Scope: 8 crystals that contain tantalum. Quantities: density of states near the Fermi level, density and mean nearest-neighbour distance. All were calculated with r2SCAN+rVV10 in VASP.

| crystal | structure | DOS within 0.2 eV of the Fermi level (states/eV per atom) | density (g/cm³) | mean nearest-neighbour distance (Å) |
|---|---|---|---|---|
| Lu2MgTa | Heusler | 2.3 | 10.008 | 3.10 |
| TaMoTeSe3 | P3m1 | 0.4 | 7.811 | 2.60 |
| KTaSe3 | cubic perovskite | 0.4 | 5.833 | 2.74 |
| TaSnSe4 | P-3m1 | 0.4 | 7.014 | 2.65 |
| TaAs2 | I4/mmm | 0.4 | 11.059 | 2.76 |
| TaWSe3S | P3m1 | 0.4 | 8.437 | 2.52 |
| TaMo3 | Fm-3m | 0.5 | 12.100 | 2.75 |
| ZrTaTe4 | P2/m | 0.5 | 7.482 | 2.83 |

The mean nearest-neighbour distance of Lu2MgTa is the largest in the set (3.10 Å). The mean nearest-neighbour distance of TaWSe3S is the smallest (2.52 Å). In most cases, a higher density of states near the Fermi level goes with a larger mean nearest-neighbour distance. TaMo3 and TaAs2 go against this. TaMo3 has the higher density of states near the Fermi level (0.5 states/eV per atom against 0.4 states/eV per atom), yet its mean nearest-neighbour distance is smaller: 2.75 Å against 2.76 Å.